## Crystals of space group P4/mmm: bulk modulus, elastic constant C33, transverse speed of sound and elastic constant C13

Using CP2K with rev-vdW-DF2, we computed the bulk modulus, elastic constant C33, transverse speed of sound and elastic constant C13 of 13 crystals of space group P4/mmm. The results are listed in the table.

| crystal | bulk modulus (GPa) | C33 (GPa) | transverse speed of sound (km/s) | C13 (GPa) |
|---|---|---|---|---|
| TiMoN2 | 310.1 | 604.20 | 4.12 | 153.2 |
| HfTaC2 | 295.4 | 655.18 | 4.00 | 119.2 |
| HfTiN2 | 274.5 | 605.73 | 4.22 | 112.0 |
| Ag3Au | 113.3 | 136.62 | 1.59 | 100.5 |
| HfTaGe2 | 132.4 | 327.14 | 2.35 | 37.0 |
| Sn2Pb2TeSe2S | 46.1 | 115.32 | 1.99 | 10.3 |
| Pb2TeSe | 42.2 | 111.67 | 1.79 | 7.4 |
| Sn2TeS | 43.8 | 116.64 | 2.21 | 7.0 |
| Sn2TeSe | 42.5 | 115.69 | 2.10 | 6.0 |
| Ge2TeS | 54.1 | 153.96 | 2.78 | 4.0 |
| K3BaSe2Br | 19.7 | 54.05 | 1.94 | 3.5 |
| K3BaSe2I | 18.7 | 50.81 | 1.84 | 3.0 |
| Ge2TeSe | 52.6 | 152.04 | 2.62 | 2.8 |

I found that a higher elastic constant C33 usually went together with a higher transverse speed of sound. The trend was broken by Ag3Au and Sn2Pb2TeSe2S: although the elastic constant C33 of Ag3Au (136.62 GPa) was higher than that of Sn2Pb2TeSe2S (115.32 GPa), its transverse speed of sound (1.59 km/s) was lower than that of Sn2Pb2TeSe2S (1.99 km/s). HfTiN2 came out with the highest transverse speed of sound, 4.22 km/s, and Ag3Au with the lowest transverse speed of sound, 1.59 km/s.